### Calculated values of maximum gap near the Fermi level and maximum atomic spin moment: point defects in crystals that contain aluminium

Listed here are 14 point defects in crystals that contain aluminium together with their maximum gap near the Fermi level and maximum atomic spin moment, as calculated in SIESTA 5.4.2 at the PBE level. The crystal structures were relaxed beforehand with PBEsol.

```
crystal    crystal structure                                                                    defect  max. gap near the Fermi level (eV)  max. spin moment of an atom (μB)
LiAlO2                  R-3m                                              Al vacancy, cell of 27 atoms                               6.189                              0.38
ScAl3O6                   R3                                Al vacancy (site 3 of 3), cell of 39 atoms                               4.624                              0.41
Sc2AlGaO6                 R3                                Sc vacancy (site 1 of 2), cell of 39 atoms                               4.263                              0.42
MgZnAl4O8              F-43m                                                                   3.12% N                               3.464                              0.58
ScAl2GaO6                 R3                                                Ge-doped, cell of 40 atoms                               2.893                              0.33
AlGa2InO6                 R3                                Ga vacancy (site 2 of 2), cell of 39 atoms                               2.529                              0.42
GaAl3N4                P-43m                                              Al vacancy, cell of 31 atoms                               2.495                              0.63
AlInO3                  C2/m                                              In vacancy, cell of 29 atoms                               2.476                              0.64
Al2CdS4                  I-4                                                Au-doped, cell of 35 atoms                               2.246                              0.27
GaAlN2                  P3m1                                              Al vacancy, cell of 35 atoms                               2.206                              0.67
AlBN2                   P3m1  H interstitial, −1% biaxial strain in the (0001) plane, cell of 37 atoms                               1.988                              0.28
AlGaIn2O6              P-6m2                                                Zn-doped, cell of 40 atoms                               1.900                              0.15
YAl2InN4               P-42m                                                                   12.5% C                               0.772                              0.55
ScAlN2                P4/mmm                                          N interstitial, cell of 33 atoms                               0.297                              0.26
```

In terms of maximum gap near the Fermi level, the Al vacancy in LiAlO2 comes top with 6.189 eV and the N interstitial in ScAlN2 bottom with 0.297 eV. Knowing the maximum atomic spin moment of a crystal in this set gives little indication of its maximum gap near the Fermi level. The 8 crystals that contain oxygen have a mean maximum gap near the Fermi level of 3.542 eV. For the remainder the mean is 1.667 eV.